Computed density of states near the Fermi level, degree of spin polarisation near the Fermi level, maximum atomic spin moment and mean nearest-neighbour distance of crystals of four elements

Listed here are 7 crystals of four elements with their density of states near the Fermi level, degree of spin polarisation near the Fermi level, maximum atomic spin moment and mean nearest-neighbour distance. These are calculated values, obtained with PBEsol in VASP 6.6.1, not measurements.

```
crystal               DOS within 0.2 eV of the Fermi level (states/eV per atom)  degree of spin polarisation (%)  max. spin moment of an atom (μB)  mean nearest-neighbour distance (Å)
Mn4CdP4S (I4/mmm)                                                           0.6                            39.49                             2.965                                2.310
ScTiGa2O6 (R3)                                                              0.5                            97.34                             0.787                                1.954
CsNdNi4As4 (C2/m)                                                           2.0                            68.08                             3.191                                2.490
MnCoCu3Pd3 (P-4m2)                                                          1.1                            70.00                             3.816                                2.576
Mn2CuSe2S (P3m1)                                                            0.4                             5.00                             3.954                                2.492
Fe2Co5Ni2Si (P4/mmm)                                                        1.1                            55.18                             2.448                                2.380
Sc2AlFeO6 (Fm-3m)                                                           0.3                            96.09                             0.942                                1.956
```

The mean nearest-neighbour distance and the maximum atomic spin moment tend to go together here. Where the mean nearest-neighbour distance is larger, the maximum atomic spin moment is mostly larger as well. Compare MnCoCu3Pd3 with Mn2CuSe2S: the mean nearest-neighbour distance of MnCoCu3Pd3 is larger (2.576 Å against 2.492 Å), while its maximum atomic spin moment is smaller (3.816 μB against 3.954 μB). This runs against the tendency. The largest mean nearest-neighbour distance in the table belongs to MnCoCu3Pd3 (2.576 Å). The smallest mean nearest-neighbour distance belongs to ScTiGa2O6 (1.954 Å).